# Exercise: comparing Debye temperature, longitudinal speed of sound and Young's modulus across crystals of space group Pna2_1

For this exercise, 7 crystals of space group Pna2_1 were calculated with MACE-MPA-0 in MACE, and the table gives their Debye temperature, longitudinal speed of sound and Young's modulus.

| crystal | elastic Debye temperature (K) | longitudinal speed of sound (km/s) | Young's modulus (GPa) |
|---|---|---|---|
| TiZnO3 | 543.35 | 6.6 | 169.97 |
| ScInO3 | 522.36 | 6.8 | 192.62 |
| CrInO3 | 521.57 | 6.6 | 205.16 |
| WMoC | 453.42 | 6.3 | 340.94 |
| ZnP2 | 371.75 | 5.8 | 84.81 |
| MgSiAs2 | 301.03 | 5.3 | 63.04 |
| ZnHgSe2 | 183.17 | 3.3 | 47.08 |

- On the whole, a higher longitudinal speed of sound goes with a higher Young's modulus in this table.
- A case that runs against it is ScInO3, whose longitudinal speed of sound of 6.8 km/s exceeds the 6.3 km/s of WMoC, while its Young's modulus of 192.62 GPa is lower than the value for WMoC, 340.94 GPa.
- Averaged over the 3 crystals that contain zinc, the Young's modulus is 100.62 GPa, against 200.44 GPa for the remaining crystals.
- The Young's modulus ranges from 47.08 GPa for ZnHgSe2 up to 340.94 GPa for WMoC.